**Point defects in crystals that contain hafnium: defect formation energy and maximum gap near the Fermi level**

For 16 point defects in crystals that contain hafnium, the defect formation energy and maximum gap near the Fermi level below were calculated with r2SCAN in GPAW 26.7.0.

| crystal | crystal structure | defect | defect formation energy (eV) | max. gap near the Fermi level (eV) |
|---|---|---|---|---|
| ZrHfTi2O8 | P2 | Zr-on-Ti antisite (site 2 of 2), cell of 24 atoms | −1.315 | 3.467 |
| HfSeS | – | S-on-Se antisite, sheet, cell of 36 atoms | −0.435 | 1.133 |
| HfSnS4 | Imma | H interstitial, cell of 25 atoms | 0.285 | 0.753 |
| Hf2Sn2SeS7 | Cm | Se-on-S antisite (site 1 of 5), cell of 24 atoms | 0.380 | 0.470 |
| HfTi2Si3C6 | P31m | Hf-on-Ti antisite, cell of 36 atoms | 0.477 | 1.335 |
| Hf3N4 | I-43d | N vacancy, cell of 27 atoms | 0.584 | 0.965 |
| HfSiC2 | R3m | H interstitial, cell of 29 atoms | 0.986 | 1.557 |
| HfO2 | I4_1/amd | O vacancy, cell of 29 atoms | 1.278 | 3.154 |
| HfGe2SnO8 | Cmm2 | H interstitial, cell of 25 atoms | 1.621 | 2.645 |
| Zr2HfTiO8 | I-4 | Ti interstitial, cell of 25 atoms | 1.633 | 2.457 |
| Ba3HfSn2O9 | P4/mmm | H interstitial, cell of 31 atoms | 2.198 | 2.374 |
| Zr3HfO8 | Pmm2 | Zr interstitial, cell of 25 atoms | 3.204 | 2.542 |
| ZrHfO4 | I4_1/a | Zr interstitial, cell of 25 atoms | 3.689 | 2.687 |
| HfSn3O8 | Pmmm | O vacancy (site 2 of 4), cell of 23 atoms | 4.749 | 1.262 |
| HfTiS4 | Pc | Ti vacancy, cell of 23 atoms | 6.820 | 0.792 |
| HfTiO4 | P2_12_12 | Hf vacancy, cell of 23 atoms | 17.267 | 1.947 |

The Zr-on-Ti antisite in ZrHfTi2O8 has the largest maximum gap near the Fermi level in the table (3.467 eV), and the Se-on-S antisite in Hf2Sn2SeS7 has the smallest (0.470 eV). The defect formation energy does not follow the maximum gap near the Fermi level in any clear way here. The maximum gap near the Fermi level averages 2.504 eV over the 9 crystals that contain oxygen and 1.001 eV over all others.

Each defect is neutral, and its energy assumes that atoms are exchanged with the pure elements.